### Computed mean nearest-neighbour distance, density and band gap for a set of crystals that contain oxygen

Using the unnamed code at the PBE level, we calculated the mean nearest-neighbour distance, density and band gap of 10 crystals that contain oxygen. The results are tabulated below. The calculations do not produce the mean atomic mass, which is determined by the formula of each crystal.

```
crystal     structure  mean nearest-neighbour distance (Å)  mean atomic mass (u)  density (g/cm³)  band gap (eV)
HfTi2PbO6         R32                                2.037                  57.7              7.9            0.0
LuAgO2       I4_1/amd                                2.271                  78.7              9.2            0.0
HfNbGeO6         Imm2                                2.105                  48.9              7.7            0.0
LiCoO2           R-3m                                1.977                  24.5              4.9            1.0
Mg4ZnCd2O7         Cm                                2.116                  35.7              5.4            1.1
GeO2           I4/mmm                                1.738                  34.9              2.6            2.6
TaSbO4           Pnna                                1.974                  61.1              7.2            3.1
Ta2NbAsO10       Amm2                                1.822                  49.3              5.0            3.1
BaCaZr2O6        Cmmm                                2.216                  45.6              5.3            3.2
Li3AlGa2O6       C2/m                                2.003                  23.6              4.4            4.3
```

Crystals with a higher density generally have a smaller band gap, although the trend is not without exceptions. TaSbO4 and LiCoO2 go against this tendency. TaSbO4 has the higher density (7.2 g/cm³ against 4.9 g/cm³), yet its band gap is larger (3.1 eV against 1.0 eV). A second departure from the trend is found for BaCaZr2O6 and GeO2. Although the density of BaCaZr2O6 is higher (5.3 g/cm³ compared with 2.6 g/cm³), its band gap is larger, at 3.2 eV against 2.6 eV for GeO2.